Crystals that contain oxygen: volume per atom and band gap

This table contains 11 crystals that contain oxygen. Their volume per atom and band gap were computed with AM05 in SIESTA.

| crystal | volume per atom (Å³) | band gap (eV) |
|---|---|---|
| BaSrO2 (R-3m) | 19.095 | 2.58 |
| NaFeO2 (C2/m) | 10.534 | 0.00 |
| SnSiO4 (C222_1) | 15.389 | 2.81 |
| MgZnO2 (Cm) | 12.040 | 1.90 |
| Si3GeO8 (C2/m) | 8.314 | 3.44 |
| TiO2 (C2/m) | 11.899 | 2.76 |
| VO2 (rutile) | 9.632 | 0.00 |
| CaSeO4 (I4_1/a) | 12.600 | 2.79 |
| SrLi2Nb2O7 (I4/mmm) | 11.889 | 1.45 |
| In4SeSO4 (P-6m2) | 15.590 | 0.00 |
| CuScO2 (P4/mmm) | 10.344 | 0.00 |

The volume per atom and the band gap vary largely independently of each other in the table.